For 10 crystals that contain fluorine, the effective hole mass and band gap listed here come from calculations with PBEsol, carried out in CP2K.

```
crystal   structure  hole mass (mₑ)  band gap (eV)
BaCuTeF      P4/nmm             0.4            0.8
BaCuSeF      P4/nmm             0.6            1.3
BaCuSF       P4/nmm             0.9            1.5
La2HSe2F      P-6m2             0.7            1.6
La2HS2F       P-6m2             0.8            1.7
SnPbOF2        Pmmn             2.1            2.0
Al4N3F3          C2             1.8            2.9
ZrSiN2F2       Fdd2             1.6            3.0
K2HF         P4/mmm             1.2            3.9
SrBPF10       P-62m             4.9            7.2
```

As a rule, crystals with a larger effective hole mass here also have a larger band gap, though the pattern is not without exceptions. The trend does not always hold. SnPbOF2 has a larger effective hole mass than K2HF (2.1 mₑ against 1.2 mₑ), yet its band gap is smaller: 2.0 eV compared with 3.9 eV.

Averaged over the 3 crystals that contain barium, the band gap comes to 1.2 eV. The remaining crystals average 3.2 eV. The series BaCuSF 1.5 eV, BaCuSeF 1.3 eV, BaCuTeF 0.8 eV shows how the band gap decreases step by step as one element is swapped for its heavier group neighbours. The band gap spans a range from 0.8 eV for BaCuTeF up to 7.2 eV for SrBPF10. As a rule, PBEsol yields band gaps somewhat smaller than those obtained by measurement.